# Table of change in volume per atom, substitution energy and distance to the site's neighbours, point defects in crystals that contain magnesium

Listed: change in volume per atom, substitution energy and distance to the site's neighbours of 14 point defects in crystals that contain magnesium. All values were calculated with MACE-MPA-0 in MACE.

| crystal | crystal structure | defect | change in volume (%) | substitution energy (eV) | mean distance to neighbours (Å) |
|---|---|---|---|---|---|
| MgO2 | Pa-3 | Ca-doped, cell of 48 atoms | 2.068 | −0.52 | 2.31 |
| MgCo2 | P6_3/mmc | Ni-doped, cell of 36 atoms | 0.007 | −0.23 | 2.46 |
| Li4Mg3Cd | R-3m | Zn-doped, cell of 32 atoms | −2.121 | −0.15 | 2.84 |
| Mg3ZnS4 | P-6m2 | Al-doped, cell of 32 atoms | −0.462 | −0.05 | 2.44 |
| Mg3TeSeS | Imm2 | Cl-doped, cell of 30 atoms | 0.521 | 0.28 | 2.85 |
| Mg2PCl | R3m | Te-doped, cell of 28 atoms | 2.468 | 0.45 | 2.78 |
| MgZn6Te2Se5 | R3m | Au-doped, cell of 42 atoms | 0.461 | 1.20 | 2.71 |
| Mg2PtSi | P6_3/mmc | Ni-doped, cell of 32 atoms | −0.819 | 1.42 | 2.37 |
| Mg3CdO4 | P-4m2 | Ga-doped, cell of 32 atoms | 0.334 | 1.51 | 1.91 |
| MgSiN2 | P3m1 | C-doped, cell of 36 atoms | 0.562 | 1.66 | 1.91 |
| Mg2InPN4 | Pmn2_1 | Hg-doped, cell of 64 atoms | 0.429 | 2.29 | 2.33 |
| MgZrN2 | R-3m | In-doped, cell of 28 atoms | 1.129 | 2.55 | 2.32 |
| MgHg2Te2S | P3m1 | Sb-doped, cell of 24 atoms | 3.321 | 2.57 | 2.59 |
| MgS | P6_3mc | Ag-doped, cell of 32 atoms | 1.348 | 3.24 | 2.56 |

A clear difference in the substitution energy (−0.52 eV against 2.55 eV) is found between Ca-doped MgO2 and In-doped MgZrN2, despite almost equal distances to the site's neighbours (2.31 Å against 2.32 Å). The distance to the site's neighbours is of no clear help in judging the substitution energy for these crystals.

Only neutral defects were considered, and atoms were taken as exchanged with the pure elements.